**Crystals with the fluorite structure: lattice parameter a, Young's modulus and bulk modulus**

For 10 crystals with the fluorite structure, the lattice parameter a, Young's modulus and bulk modulus were calculated with MACE-MPA-0 using MACE 0.3.16, and the results are collected in the table below.

\begin{tabular}{lrrr}
\hline
crystal & a (Å) & Young's modulus (GPa) & bulk modulus (GPa) \\
\hline
CoCu2 & 5.598 & 12.11 & 88.06 \\
NiCu2 & 5.528 & 19.19 & 97.95 \\
HgF2 & 5.671 & 35.82 & 94.68 \\
AuSn2 & 6.803 & 38.05 & 67.90 \\
NiAs2 & 5.901 & 58.74 & 119.94 \\
CdF2 & 5.493 & 63.96 & 87.28 \\
MgF2 & 4.969 & 106.31 & 99.23 \\
CoSi2 & 5.379 & 194.36 & 193.60 \\
ZrO2 & 5.158 & 219.86 & 231.11 \\
TiO2 & 4.831 & 226.16 & 234.30 \\
\hline
\end{tabular}

- The highest Young's modulus in the table belongs to TiO2 (226.16 GPa). The lowest Young's modulus belongs to CoCu2 (12.11 GPa).
- Taken as a whole, the table suggests that a smaller lattice parameter a usually accompanies a higher Young's modulus.
- AuSn2 and CoCu2 illustrate an exception: the Young's modulus of AuSn2 (38.05 GPa) is higher than that of CoCu2 (12.11 GPa), but the lattice parameter a of AuSn2 (6.803 Å) is larger than that of CoCu2 (5.598 Å).